The following 9 point defects in crystals that contain silicon are listed with their outward shift of the neighbours, defect formation energy and maximum shift of a host atom, as calculated with PBE in the program VASP.

| crystal | crystal structure | defect | mean outward shift of neighbours (Å) | defect formation energy (eV) | max. shift of a host atom (Å) |
|---|---|---|---|---|---|
| Co2NiSi6 | P-3m1 | Ni vacancy, cell of 35 atoms | -0.077 | 2.5 | 0.10 |
| TiTaSi2 | R-3m | Ti-on-Ta antisite, cell of 28 atoms | -0.024 | -0.8 | 0.02 |
| Si3GeSn2C4 | Cm | Ge-on-Si antisite (next to 2 C), cell of 30 atoms | 0.076 | 0.8 | 0.08 |
| WSiC2 | P6_3mc | C vacancy (4-fold site), cell of 31 atoms | 0.028 | 0.4 | 0.53 |
| TiMoSi2 | Pmn2_1 | Mo-on-Ti antisite, cell of 32 atoms | -0.011 | 1.0 | 0.05 |
| Ti3WSi4 | Pmm2 | Si-on-Ti antisite (site 3 of 3), −0.5% biaxial strain in the (001) plane, cell of 32 atoms | -0.021 | 2.1 | 0.11 |
| SiO2 | Pna2_1 | O vacancy (site 1 of 2), cell of 23 atoms | -0.305 | 5.0 | 0.69 |
| LaAlSi | I4_1md | Si-on-Al antisite, cell of 30 atoms | -0.027 | 0.2 | 0.06 |
| Mg4ZrSi2SnN8 | P1 | Sn-on-Si antisite (site 2 of 2), cell of 32 atoms | 0.263 | 3.7 | 0.28 |

- The highest defect formation energy in the table belongs to the O vacancy in SiO2 (5.0 eV), the lowest to the Ti-on-Ta antisite in TiTaSi2 (-0.8 eV).
- On the whole, the maximum shift of a host atom and the defect formation energy rise together: where the maximum shift of a host atom is larger, the defect formation energy is mostly higher too.
- One counterexample is the C vacancy in WSiC2, whose maximum shift of a host atom of 0.53 Å is larger than that of the Ni vacancy in Co2NiSi6 (0.10 Å), although its defect formation energy, 0.4 eV, is lower than the 2.5 eV of the Ni vacancy in Co2NiSi6.

Each defect is neutral, and its energy is given for exchange of atoms with the pure elements.